## Calculated band gaps for crystals that contain oxygen

None of the values in this table are measured. The band gaps of these 17 crystals that contain oxygen come from revPBE calculations carried out in GPAW. The crystal structures were relaxed beforehand with a different method, LDA. The mean atomic mass follows from the formula of each crystal and was not calculated.

<table>
<tr><th>crystal</th><th>structure</th><th>band gap (eV)</th><th>mean atomic mass (u)</th></tr>
<tr><td>GaCuO2</td><td>R3m</td><td>0.000</td><td>41.3</td></tr>
<tr><td>VO2</td><td>rutile</td><td>0.000</td><td>27.6</td></tr>
<tr><td>Li2CuO2</td><td>Immm</td><td>0.000</td><td>21.9</td></tr>
<tr><td>Li2CuO2</td><td>C2/c</td><td>0.000</td><td>21.9</td></tr>
<tr><td>Re3MoO12</td><td>Im-3m</td><td>0.000</td><td>52.9</td></tr>
<tr><td>WO2</td><td>rutile</td><td>0.000</td><td>71.9</td></tr>
<tr><td>Ta2O5</td><td>I4/mmm</td><td>1.741</td><td>63.1</td></tr>
<tr><td>TiO2</td><td>I4_1/amd</td><td>2.225</td><td>26.6</td></tr>
<tr><td>LiNbO3</td><td>R-3c</td><td>2.669</td><td>29.6</td></tr>
<tr><td>ZrSiN2O</td><td>Cc</td><td>3.505</td><td>32.7</td></tr>
<tr><td>LiNbO3</td><td>R3c</td><td>3.526</td><td>29.6</td></tr>
<tr><td>LiTaO3</td><td>R3c</td><td>3.688</td><td>47.2</td></tr>
<tr><td>LiGaO2</td><td>Pna2_1</td><td>3.745</td><td>27.2</td></tr>
<tr><td>HfSiN2O</td><td>Cc</td><td>4.005</td><td>50.1</td></tr>
<tr><td>SrCaHf2O6</td><td>Imm2</td><td>4.149</td><td>58.1</td></tr>
<tr><td>LuAlO3</td><td>R32</td><td>4.397</td><td>50.0</td></tr>
<tr><td>AlGaO3</td><td>R32</td><td>4.455</td><td>28.9</td></tr>
</table>

- In this table there is no clear relation between mean atomic mass and band gap.
- Take VO2 and LiGaO2. Their mean atomic masses are close, 27.6 u and 27.2 u, while their band gaps are clearly apart, 0.000 eV and 3.745 eV.
- Among the crystals that contain copper, of which there are 3, the band gap averages 0.000 eV. The rest of the table averages 2.722 eV.